For 10 crystals of two elements, the bulk modulus, elastic constant C11, elastic constant C33 and shear modulus were calculated with PBE using the unnamed code, and the results are given below.

| crystal | structure | bulk modulus (GPa) | C11 (GPa) | C33 (GPa) | shear modulus (GPa) |
|---|---|---|---|---|---|
| WO2 | rutile | 289.2 | 429.8 | 502 | 152.5 |
| NbSi2 | P6_222 | 175.2 | 348.0 | 441 | 141.3 |
| LaC2 | I4/mmm | 91.6 | 129.4 | 342 | 34.2 |
| Al2Pt | I4/mmm | 145.1 | 165.7 | 342 | 45.0 |
| SnC | P6_3mc | 122.9 | 246.6 | 275 | 85.5 |
| Sc2O3 | R-3c | 173.9 | 307.8 | 246 | 81.8 |
| Hf3Ru2 | P6_3/m | 146.0 | 184.4 | 228 | 32.4 |
| SnO2 | I4_1/amd | 139.4 | 263.1 | 189 | 49.0 |
| Si2Ge | P3m1 | 78.9 | 163.8 | 172 | 58.2 |
| CdTe | P3_221 | 38.5 | 55.1 | 64 | 15.4 |

Of all entries, WO2 has the highest bulk modulus, 289.2 GPa, and CdTe the lowest, 38.5 GPa. In this table, bulk modulus and elastic constant C11 tend to rise together.

Compare Al2Pt and SnC: the bulk modulus is 145.1 GPa for Al2Pt and 122.9 GPa for SnC, yet the elastic constant C11 of Al2Pt, 165.7 GPa, is lower than that of SnC, 246.6 GPa. Another counterexample is found in Hf3Ru2 and SnO2. With 146.0 GPa, Hf3Ru2 has a higher bulk modulus than SnO2 with 139.4 GPa, while its elastic constant C11 (184.4 GPa) is lower than that of SnO2 (263.1 GPa). The mean bulk modulus is 200.8 GPa among the 3 crystals that contain oxygen and 114.0 GPa among the others.